## Fermi velocity and density of crystals of space group P4/mmm, calculated values

For 13 crystals of space group P4/mmm, the Fermi velocity and density listed here were obtained from calculations with LDA, carried out in CP2K.

```
crystal  mean Fermi velocity (×10⁵ m/s)  density (g/cm³)
TiAl3                              3.90              3.4
Al2Cu                             11.16              4.2
Al2TeS                             8.39              4.3
CuI2                               5.79              4.8
ZrAlC2                             4.64              5.3
MnAl                               4.83              5.5
CoNiSi2                            4.16              7.0
GaInSbN                            6.87              7.4
ZnPbSeS                            7.67              7.4
HgCdTe2                            7.12              8.8
ZnCu                              13.70              8.9
FePbO2                             1.77              9.4
Tl2BiSb                            6.53             10.7
```

The density ranges from 3.4 g/cm³ for TiAl3 to 10.7 g/cm³ for Tl2BiSb. The values of the Fermi velocity and those of the density vary independently of one another, as far as this table shows.